Here you will find calculated values of the minimum optical phonon frequency and shear modulus for 8 crystals of space group P-3m1 that contain antimony. The calculations were done with PET-OMat-S in UPET.

```
crystal,min. optical phonon at Γ (cm⁻¹),shear modulus (GPa)
BaSrIn4Sb4,25,18.4
Bi2SbTe3,56,20.6
NaLi2LaSb2,86,29.6
CrFeSb2,135,57.8
Mn3In2Co6Sb,79,75.1
Mn3Zn2Co6Sb,90,84.5
Mn3Ga2Co6Sb,94,92.0
Mn3Al2Co6Sb,102,100.0
```

The shear modulus and the minimum optical phonon frequency tend to go together in this table: a higher shear modulus usually comes with a higher minimum optical phonon frequency. Mn3Zn2Co6Sb and CrFeSb2 go against this tendency. The shear modulus of Mn3Zn2Co6Sb (84.5 GPa) is higher than that of CrFeSb2 (57.8 GPa), yet its minimum optical phonon frequency (90 cm⁻¹) is lower than the minimum optical phonon frequency of CrFeSb2 (135 cm⁻¹).